For 11 crystals that contain germanium, the minimum direct gaps are given in the following table. The values were obtained from calculations with rSCAN in GPAW 26.7.0. The structures were not relaxed in these calculations. They had already been relaxed with r2SCAN. No calculation is needed for the mean atomic mass, since it follows from the formula of each crystal.

| crystal | structure | mean atomic mass (u) | minimum direct gap (eV) |
|---|---|---|---|
| Ge3TeSeS | P3m1 | 76.1 | 0.790 |
| MgAg2GeSe4 | I-42m | 78.6 | 0.547 |
| Si3Ge3N8 | P-6 | 29.6 | 3.821 |
| Si2Ge | P-3m1 | 42.9 | 1.321 |
| ZrSiGeO6 | P2 | 32.0 | 5.272 |
| GeF3 | Fm-3m | 32.4 | 4.837 |
| Si3Ge | P3m1 | 39.2 | 0.999 |
| Si7Ge | Amm2 | 33.7 | 0.851 |
| CdGeP2 | I-42d | 61.7 | 1.212 |
| Si3GeO8 | Fmm2 | 23.7 | 5.550 |
| Hf4Ti2SiGeO16 | P-4m2 | 48.6 | 4.277 |

The minimum direct gap ranges from 0.547 eV for MgAg2GeSe4 to 5.550 eV for Si3GeO8. A higher mean atomic mass mostly goes with a smaller minimum direct gap in this table, but not in every case. Not all crystals follow the trend, as Hf4Ti2SiGeO16 and Si7Ge show. The mean atomic mass is higher for Hf4Ti2SiGeO16 (48.6 u versus 33.7 u), but the minimum direct gap of Hf4Ti2SiGeO16, 4.277 eV, is larger than that of Si7Ge, 0.851 eV. Another exception is seen when GeF3 is compared with Si3Ge3N8. Although the mean atomic mass of GeF3 is higher (32.4 u versus 29.6 u), the minimum direct gap of GeF3 is larger, with 4.837 eV against 3.821 eV. A mean minimum direct gap of 5.033 eV is found for the 3 crystals that contain oxygen, and one of 1.797 eV for all the others.

These results do not indicate whether each crystal can be made. Some of the crystals have so far been described only on paper.